# Minimum direct gaps for crystals that contain gold

Below you will find 11 crystals that contain gold. Their minimum direct gaps were computed with PBEsol in Quantum ESPRESSO. Structure relaxation was done beforehand, using PBE. We list the mean atomic mass for reference. It is obtained from the formula alone.

```
crystal             mean atomic mass (u)  minimum direct gap (eV)
Li7AuO4 (R-3m)                        26                     2.69
LaTi2AuO6 (P4/mmm)                    53                     1.63
LiTa2AuO6 (R3)                        66                     1.78
Rb2YAuCl6 (Fm-3m)                     67                     2.39
ScGaAu2S4 (P-3m1)                     80                     0.74
BeAu4O6 (R-3m)                        81                     0.52
YTl2AuCl6 (Fm-3m)                     91                     2.45
Au2SnS3 (Cc)                         101                     1.22
Rb2Au2I3Cl3 (Fmm2)                   105                     0.56
Cs2Au2I3Cl3 (Fmm2)                   115                     0.62
Au2PbS3 (Cc)                         116                     0.33
```

Crystals with a higher mean atomic mass tend to have a smaller minimum direct gap, though not in every case. Not every pair follows this. For YTl2AuCl6 the mean atomic mass is 91 u and the minimum direct gap is 2.45 eV. For LaTi2AuO6 they are 53 u and 1.63 eV. So the higher mean atomic mass here comes with the larger minimum direct gap. The 3 crystals that contain sulfur have a mean minimum direct gap of 0.76 eV. For the others the mean is 1.58 eV. The minimum direct gap ranges from 0.33 eV for Au2PbS3 up to 2.69 eV for Li7AuO4.